### Calculated band gap and formation energy of crystals of space group I4/mmm that contain oxygen

Values: band gap and formation energy of 8 crystals of space group I4/mmm that contain oxygen, obtained from PBEsol calculations run in SIESTA 5.4.2. The mean atomic mass is not a calculated result but follows from the formula.

| crystal | band gap (eV) | formation energy (eV/atom) | mean atomic mass (u) |
|---|---|---|---|
| Ca3Zr2O7 | 3.0 | −3.2558 | 34.6 |
| Sr3Zr2O7 | 3.1 | −3.4056 | 46.4 |
| Ba3Zr2O7 | 3.0 | −3.4296 | 58.9 |
| Ba2SnO4 | 2.5 | −2.5379 | 65.3 |
| Ba4CaO5 | 2.0 | −2.8014 | 66.9 |
| Ba2HfO4 | 3.4 | −3.3901 | 73.9 |
| Ru2Pb3O7 | 0.0 | −1.0597 | 78.0 |
| Ba3Au2O6 | 0.0 | −1.6005 | 82.0 |

- Going down the group, the band gap does not change monotonically: Ca3Zr2O7 3.0 eV, Sr3Zr2O7 3.1 eV, Ba3Zr2O7 3.0 eV.
- In most pairs of crystals, the one with the larger band gap has the lower formation energy.
- Compare Ba2HfO4 and Ba3Zr2O7: the band gap is 3.4 eV against 3.0 eV, so larger for Ba2HfO4, but the formation energy of Ba2HfO4, −3.3901 eV/atom, is higher than the −3.4296 eV/atom of Ba3Zr2O7.
- For the 3 crystals that contain zirconium, the band gap averages 3.0 eV. For the others it averages 1.6 eV.